Below are the calculated substitution energy, distance to the site's neighbours and change in volume per atom of 16 palladium-doped crystals. All values come from PET-OMat-S calculations in UPET.

| crystal | crystal structure | defect | substitution energy (eV) | mean distance to neighbours (Å) | change in volume (%) |
|---|---|---|---|---|---|
| Ti | hcp | Pd-doped, cell of 36 atoms | -0.846 | 2.8989 | -0.448 |
| V3Cu2 | I4/mmm | Pd-doped, cell of 25 atoms | -0.679 | 2.7629 | 0.969 |
| Cu2Sb | P4/nmm | Pd-doped, cell of 24 atoms | -0.783 | 2.7567 | 0.745 |
| Ru | fcc | Pd-doped, cell of 27 atoms | 0.222 | 2.7357 | 0.348 |
| SrCu2Sb2 | Cmme | Pd-doped, cell of 30 atoms | -1.015 | 2.7164 | 0.417 |
| Al4CoCu2Ir | Cmm2 | Pd-doped, cell of 32 atoms | -0.912 | 2.6954 | 0.810 |
| RuGe | CsCl type | Pd-doped, cell of 32 atoms | 0.376 | 2.6868 | 0.847 |
| Li2GaRh | F-43m | Pd-doped, cell of 32 atoms | -0.309 | 2.6307 | 0.682 |
| YGa5Co | P4/mmm | Pd-doped, cell of 28 atoms | -0.395 | 2.5871 | 2.181 |
| Ni4As3Se5 | R3 | Pd-doped, cell of 24 atoms | -0.119 | 2.5480 | 2.146 |
| Ni | fcc | Pd-doped, cell of 27 atoms | 0.236 | 2.5303 | 1.778 |
| Cu3PSe4 | Pmn2_1 | Pd-doped, cell of 32 atoms | 0.408 | 2.5091 | 0.746 |
| NiAs2 | Pnnm | Pd-doped, cell of 24 atoms | -0.008 | 2.4969 | 2.048 |
| YCo2Ge2 | I4/mmm | Pd-doped, cell of 25 atoms | -0.215 | 2.4618 | 1.670 |
| CuSbS2 | Pnma | Pd-doped, cell of 32 atoms | 0.665 | 2.4370 | 0.704 |
| AlP | zinc blende | Pd-doped, cell of 54 atoms | 2.483 | 2.3836 | 0.040 |

In this set, Pd-doped SrCu2Sb2 has the lowest substitution energy, -1.015 eV, and Pd-doped AlP the highest, 2.483 eV. Crystals with a higher substitution energy mostly have a smaller distance to the site's neighbours. Pd-doped Ru and Pd-doped YGa5Co run against this tendency. The substitution energy is 0.222 eV for Pd-doped Ru and -0.395 eV for Pd-doped YGa5Co, but the distance to the site's neighbours of Pd-doped Ru, 2.7357 Å, is larger than that of Pd-doped YGa5Co, 2.5871 Å.

All defects are treated as neutral. Their energies are given for atoms exchanged with the pure elements.